The maximum gap near the Fermi level, change in volume per atom, distance to the site's neighbours and substitution energy in this table came from r2SCAN calculations run in the unnamed code, one for each of the 9 point defects in crystals that contain tellurium.

| crystal | crystal structure | defect | max. gap near the Fermi level (eV) | change in volume (%) | mean distance to neighbours (Å) | substitution energy (eV) |
|---|---|---|---|---|---|---|
| GeTe | R3m | Be-doped, cell of 32 atoms | 0.6 | 0.318 | 3.0534 | −0.07 |
| Zn4Cd2Te3S3 | Cm | I-doped, cell of 36 atoms | 1.0 | 1.290 | 2.8840 | 0.99 |
| HgTe | zinc blende | Ge-doped, cell of 32 atoms | 0.3 | 0.575 | 2.8836 | 1.08 |
| Ga2Te5 | I4/m | Hg-doped, cell of 56 atoms | 1.3 | −0.021 | 2.8350 | 1.45 |
| In4CuAg3Te8 | P-4 | Bi-doped, cell of 32 atoms | 0.3 | 0.284 | 2.8123 | 1.36 |
| GaCuTe2 | I-42d | Mg-doped, +2% biaxial strain in the (001) plane, cell of 32 atoms | 0.6 | 2.047 | 2.7712 | −0.42 |
| ZnCu2SiTe4 | I-42m | Ag-doped, cell of 32 atoms | 0.5 | 0.522 | 2.7387 | 0.81 |
| CuPb2TeO6 | I4/m | F-doped, cell of 50 atoms | 0.6 | 3.400 | 2.2146 | −1.76 |
| Sc6TeO12 | R-3 | Ga-doped, cell of 38 atoms | 4.2 | −0.643 | 2.0700 | 5.06 |

For change in volume per atom, the range ran from −0.643 % for Ga-doped Sc6TeO12 up to 3.400 % for F-doped CuPb2TeO6. As a tendency rather than a strict rule, the crystals with the larger changes in volume per atom had the lower substitution energies.

One exception was I-doped Zn4Cd2Te3S3 against Be-doped GeTe. I-doped Zn4Cd2Te3S3 had the larger change in volume per atom (1.290 % against 0.318 %), yet its substitution energy was higher, 0.99 eV against −0.07 eV. Averaged over the 4 crystals that contain copper, the change in volume per atom came to 1.563 %, and over the rest to 0.304 %.